We calculated the gap between filled and empty levels, maximum atomic spin moment and outward shift of the neighbours of 8 point defects in crystals that contain zinc. The method was PBEsol, and the program was VASP.

```
crystal    crystal structure                                      defect  gap between filled and empty levels (eV)  max. spin moment of an atom (μB)  mean outward shift of neighbours (Å)
MgZnO2                    Pm  Zn vacancy (site 2 of 3), cell of 23 atoms                                     0.000                             0.369                                  0.20
ZnSnO3                   R32         Zn-on-Sn antisite, cell of 40 atoms                                     0.000                             0.190                                  0.02
ZnBe2CdO4                 Pm  Be vacancy (site 1 of 2), cell of 31 atoms                                     0.000                             0.434                                  0.19
Mg4ZnCdO6               P2/m  Mg vacancy (site 2 of 2), cell of 23 atoms                                     0.000                             0.305                                  0.16
ZnCdSn2O6                 R3                Zn vacancy, cell of 39 atoms                                     0.000                             0.132                                  0.12
Zn2SiO4                I-42d                Zn vacancy, cell of 27 atoms                                     0.000                             0.197                                  0.10
ZnSiN2                   R3m  N vacancy (next to 1 Si), cell of 27 atoms                                     0.020                             0.141                                  0.00
MgZnSiO4                  Cm  Si vacancy (site 2 of 2), cell of 27 atoms                                     0.059                             1.098                                  0.35
```

Of all crystals listed, the Si vacancy in MgZnSiO4 has the largest outward shift of the neighbours (0.35 Å). The N vacancy in ZnSiN2 has the smallest outward shift of the neighbours (0.00 Å). There is a tendency for maximum atomic spin moment and outward shift of the neighbours to move in the same direction. Crystals with a larger maximum atomic spin moment mostly show a larger outward shift of the neighbours. The Zn-on-Sn antisite in ZnSnO3 and the Zn vacancy in ZnCdSn2O6 run against this trend. The Zn-on-Sn antisite in ZnSnO3 has the larger maximum atomic spin moment (0.190 μB against 0.132 μB). Yet its outward shift of the neighbours is smaller, at 0.02 Å against 0.12 Å.